## Films with (001) faces that contain sulfur: mean nearest-neighbour distance and ionisation energy

The values in the table are not measured but calculated: mean nearest-neighbour distance and ionisation energy for 14 films with (001) faces that contain sulfur, obtained with PBE in GPAW.

```
crystal         crystal structure                     film  mean nearest-neighbour distance (Å)  ionisation energy (eV)
Si5S2O8(001)                    –    9 Å, S at the surface                               1.6776                     7.1
PtSiS(001)                  P2_13                    5.8 Å                               2.2517                     5.5
TiCu4S4(001)                I-42m                   16.0 Å                               2.3086                     5.6
KMnS2(001)                   C2/c                    4.9 Å                               2.4376                     4.4
Na3AsS4(001)              P-42_1c                   10.8 Å                               2.4568                     6.0
BaAg2SnS4(001)               I222                    8.3 Å                               2.5355                     5.3
SnS2(001)                   Fd-3m                   13.2 Å                               2.5561                     6.0
MgS(001)                rock salt                   15.5 Å                               2.5781                     5.5
CsGaS2(001)                  C2/c                   11.0 Å                               2.6010                     5.2
Mg2TeS(001)                     –   12 Å, S at the surface                               2.6229                     4.7
SrPbS2(001)                     –  12 Å, Pb at the surface                               2.8647                     4.7
PbS(001)                rock salt                    9.0 Å                               2.8961                     4.5
SrS(001)                rock salt                   12.1 Å                               2.9948                     4.6
BaSrS2(001)                     –  12 Å, Ba at the surface                               3.0305                     3.8
```

In this set, no crystal has an ionisation energy above that of Si5S2O8(001) (7.1 eV), and none has one below that of BaSrS2(001) (3.8 eV). Crystals with a larger mean nearest-neighbour distance mostly have a lower ionisation energy. A case that runs against it is CsGaS2(001), whose mean nearest-neighbour distance of 2.6010 Å exceeds the 2.4376 Å of KMnS2(001), while its ionisation energy of 5.2 eV is higher than the value for KMnS2(001), 4.4 eV. The trend also fails for Na3AsS4(001) and PtSiS(001): Na3AsS4(001) has the larger mean nearest-neighbour distance of the two (2.4568 Å against 2.2517 Å), but its ionisation energy is higher, 6.0 eV compared with 5.5 eV for PtSiS(001). If we separate the 3 crystals that contain strontium from the rest, the mean ionisation energy is 4.4 eV for the first group and 5.4 eV for the second.